For 14 point defects in crystals that contain tellurium, the following table gives the density of states near the Fermi level and defect formation energy as calculated with r2SCAN+rVV10 in VASP 6.6.1.

| crystal | crystal structure | defect | DOS within 0.4 eV of the Fermi level (states/eV per atom) | defect formation energy (eV) |
|---|---|---|---|---|
| ZrMoTe2Se2 | Pm | Se-on-Te antisite (3-fold site), cell of 24 atoms | 0.462 | -0.652 |
| TaMoTe2Se2 | P3m1 | Te-on-Se antisite (next to 3 Mo), cell of 24 atoms | 0.413 | 0.452 |
| GaGe3BiTe6 | R3m | Cu interstitial, cell of 34 atoms | 0.295 | 0.543 |
| TaW3Te4Se4 | P3m1 | Te-on-Se antisite (site 1 of 4), cell of 36 atoms | 0.211 | 0.637 |
| PtTe | R-3m | Te vacancy, cell of 27 atoms | 0.460 | 1.677 |
| ReMo3TeS7 | P3m1 | Re-on-Mo antisite (site 1 of 3), cell of 36 atoms | 0.357 | 1.978 |
| ZrMoTe4 | P2_1/m | Te vacancy (site 4 of 4), cell of 23 atoms | 0.407 | 2.096 |
| W2Mo2Te7Se | Pm | W vacancy (next to 2 Se, 4 Te and 2 W), cell of 23 atoms | 0.426 | 2.197 |
| FeTe | P4/nmm | Fe-on-Te antisite, cell of 32 atoms | 0.680 | 2.371 |
| ReMo3Te8 | Pmm2 | Mo vacancy (site 3 of 3), cell of 23 atoms | 0.438 | 3.172 |
| TiMoTe4 | P-6m2 | Te-on-Ti antisite, cell of 24 atoms | 0.291 | 3.351 |
| TaWTeS3 | P3m1 | S interstitial, cell of 25 atoms | 0.521 | 3.478 |
| V2Mo2Te7Se | P3m1 | Mo vacancy (site 1 of 2), cell of 35 atoms | 0.418 | 3.749 |
| TiMo3Te6Se2 | P3m1 | Mo vacancy (site 3 of 3), cell of 35 atoms | 0.436 | 3.750 |

No crystal here goes above the density of states near the Fermi level of the Fe-on-Te antisite in FeTe, which is 0.680 states/eV per atom, or below that of the Te-on-Se antisite in TaW3Te4Se4, which is 0.211 states/eV per atom. In this table, the density of states near the Fermi level and the defect formation energy show no clear relation to each other. With density of states near the Fermi level values of 0.295 states/eV per atom and 0.291 states/eV per atom, the Cu interstitial in GaGe3BiTe6 and the Te-on-Ti antisite in TiMoTe4 are hard to tell apart, but their defect formation energy of 0.543 eV and 3.351 eV sets them clearly apart. Each defect is neutral, and its energy assumes that atoms are exchanged with the pure elements.